A table of mean nearest-neighbour distance and transverse speed of sound for crystals of space group P6/mmm

The values in the following table, the mean nearest-neighbour distance and transverse speed of sound of 18 crystals of space group P6/mmm, were obtained from r2SCAN calculations in the unnamed code.

| crystal | mean nearest-neighbour distance (Å) | transverse speed of sound (km/s) |
|---|---|---|
| ScNbB4 | 2.02 | 6.83 |
| MoO3 | 1.90 | 5.27 |
| ZrHfBe10 | 2.24 | 5.07 |
| HfBe5 | 2.23 | 4.62 |
| Ti | 2.70 | 3.88 |
| LaRu3B2 | 2.34 | 3.29 |
| Sc | 3.06 | 3.23 |
| ThLaRu6B4 | 2.35 | 3.15 |
| HfAl2 | 2.70 | 3.11 |
| ThRu3B2 | 2.36 | 3.10 |
| CoSn | 2.59 | 3.03 |
| MgCu2 | 2.53 | 2.61 |
| CaCu5 | 2.55 | 2.59 |
| LaAg3B2 | 2.48 | 2.45 |
| ThAg2 | 2.97 | 1.85 |
| ThLaAg4 | 2.97 | 1.59 |
| LaCu2 | 2.70 | 1.54 |
| LaAg2 | 2.96 | 1.43 |

The transverse speed of sound and the mean nearest-neighbour distance largely run against each other: a higher transverse speed of sound usually comes with a smaller mean nearest-neighbour distance. One exception is Sc, which has a higher transverse speed of sound than LaAg3B2 (3.23 km/s against 2.45 km/s) but a larger mean nearest-neighbour distance (3.06 Å against 2.48 Å). The comparison of Ti and ThRu3B2 gives one more exception, because Ti has the higher transverse speed of sound (3.88 km/s against 3.10 km/s) and still a mean nearest-neighbour distance that is larger, namely 2.70 Å for Ti compared with 2.36 Å for ThRu3B2.